## Films that contain bismuth: mean nearest-neighbour distance and surface energy

Listed here are 10 films that contain bismuth with their mean nearest-neighbour distance and surface energy. The values come from calculations with PBEsol, run in Quantum ESPRESSO.

```
crystal           crystal structure    film  mean nearest-neighbour distance (Å)  surface energy (J/m²)
LiBiO3(11-20)                  R-3c   8.1 Å                                1.961                  1.173
Li2NbBiO6(11-20)                R-3   7.8 Å                                1.934                  1.091
GaBiO3(11-20)                   R3c  11.0 Å                                1.954                  1.045
CaBi2(001)                     Cmcm   9.0 Å                                3.116                  0.595
Bi2SeO2(101)                 I4/mmm  11.1 Å                                2.359                  0.521
Sr2Bi(100)                   I4/mmm  10.1 Å                                3.357                  0.495
Sc2BiBrO4(101)               P4/mmm   7.2 Å                                2.089                  0.494
Bi2O3(010)                   P2_1/c  16.2 Å                                2.152                  0.379
Na3Bi(0001)                P6_3/mmc  19.2 Å                                3.153                  0.268
Rb5Sr2Bi3(100)               I4/mmm   5.9 Å                                3.532                  0.234
```

Of the crystals listed, LiBiO3(11-20) has the highest surface energy, 1.173 J/m², and Rb5Sr2Bi3(100) the lowest, 0.234 J/m². A higher surface energy goes, on the whole, with a smaller mean nearest-neighbour distance. Compared with Sc2BiBrO4(101), CaBi2(001) has a higher surface energy, 0.595 J/m² against 0.494 J/m². Even so, its mean nearest-neighbour distance of 3.116 Å is larger than that of Sc2BiBrO4(101), 2.089 Å. Averaged over the 6 crystals that contain oxygen, the surface energy is 0.784 J/m², against 0.398 J/m² for the rest.